Below are the formation energy, Fermi velocity and density of states near the Fermi level of 14 crystals of two elements, each calculated with MS2 using VASP 6.6.1.

| crystal | structure | formation energy (eV/atom) | mean Fermi velocity (×10⁵ m/s) | DOS within 0.2 eV of the Fermi level (states/eV per atom) |
|---|---|---|---|---|
| CaCd2 | I4/mmm | -0.2398 | 8.3 | 0.401 |
| Al2Ir | antifluorite | -0.6392 | 8.5 | 0.415 |
| TaNb | Cmmm | 0.0035 | 5.4 | 1.410 |
| ZnPt | P4/mmm | -0.5699 | 11.8 | 0.220 |
| VN | zinc blende | -0.8056 | 2.4 | 1.065 |
| WAs | I4_1md | 0.1195 | 4.2 | 0.616 |
| LiZn | P4/mmm | -0.0994 | 10.9 | 0.297 |
| Cd2Pt | antifluorite | -0.1376 | 10.5 | 0.309 |
| Ag3Au | P4/mmm | -0.0319 | 11.7 | 0.280 |
| VN | NiAs type | -1.1373 | 2.7 | 0.432 |
| NbMo | Cmmm | -0.0667 | 7.6 | 0.618 |
| WGe2 | I4/mmm | -0.0410 | 4.6 | 0.258 |
| AlTc2 | I4/mmm | -0.4218 | 4.2 | 0.566 |
| BP | NiAs type | 0.8924 | 10.7 | 0.240 |

I find the highest density of states near the Fermi level for TaNb (1.410 states/eV per atom) and the lowest for ZnPt (0.220 states/eV per atom). Where the Fermi velocity is higher, the density of states near the Fermi level is usually lower. Al2Ir and WGe2 do not fit the tendency. With 8.5 ×10⁵ m/s against 4.6 ×10⁵ m/s, Al2Ir has the higher Fermi velocity, while its density of states near the Fermi level of 0.415 states/eV per atom is higher than the 0.258 states/eV per atom of WGe2.